**Computed maximum atomic spin moment, maximum shift of a host atom and defect formation energy of manganese vacancies**

This table collects calculated values of maximum atomic spin moment, maximum shift of a host atom and defect formation energy for 13 manganese vacancies. The calculations used PBEsol as implemented in Quantum ESPRESSO 7.5.

| crystal | crystal structure | defect | max. spin moment of an atom (μB) | max. shift of a host atom (Å) | defect formation energy (eV) |
|---|---|---|---|---|---|
| Y2Mn2O7 | Fd-3m | Mn vacancy, cell of 43 atoms | 2.3 | 0.224 | 9.815 |
| MnSnO4 | P2/m | Mn vacancy, cell of 23 atoms | 2.1 | 0.417 | 8.943 |
| BaSrMn2O6 | P6_3/mmc | Mn vacancy, cell of 39 atoms | 2.1 | 0.338 | 5.793 |
| Mn2O3 | Ia-3 | Mn vacancy (site 1 of 2), cell of 39 atoms | 3.1 | 0.372 | 1.973 |
| SrMn2P2 | P-3m1 | Mn vacancy, cell of 29 atoms | 2.1 | 0.119 | 1.538 |
| MnCdS2 | R3m | Mn vacancy, cell of 27 atoms | 3.9 | 0.256 | 1.421 |
| MnPd | P4/mmm | Mn vacancy, cell of 31 atoms | 3.7 | 0.021 | 1.308 |
| MnAu | CsCl type | Mn vacancy, cell of 31 atoms | 3.9 | 0.108 | 0.847 |
| Rb2MnTe2 | Ibam | Mn vacancy, cell of 29 atoms | 4.1 | 0.406 | 0.799 |
| MnNiSb | half-Heusler | Mn vacancy, cell of 23 atoms | 3.4 | 0.056 | 0.678 |
| MnGa | P4/mmm | Mn vacancy, cell of 31 atoms | 2.6 | 0.035 | 0.542 |
| Mn3Te2Se | P-3m1 | Mn vacancy (next to 3 Se and 3 Te), cell of 23 atoms | 4.0 | 0.066 | -0.946 |
| MnO | R-3m | Mn vacancy, −3.6% biaxial strain in the (0001) plane, cell of 27 atoms | 3.9 | 0.242 | -3.133 |

On the whole, the crystals with the higher defect formation energy are those with the smaller maximum atomic spin moment. The Mn vacancy in MnCdS2 and the Mn vacancy in MnGa form an exception. The defect formation energy of the Mn vacancy in MnCdS2 (1.421 eV) is higher than that of the Mn vacancy in MnGa (0.542 eV). Even so, the maximum atomic spin moment of the Mn vacancy in MnCdS2 (3.9 μB) is larger than that of the Mn vacancy in MnGa (2.6 μB). For the 5 crystals that contain oxygen, the mean defect formation energy is 4.678 eV. It is 0.773 eV for all other crystals. Only neutral defects are treated. The pure elements serve as the source and sink for the atoms exchanged.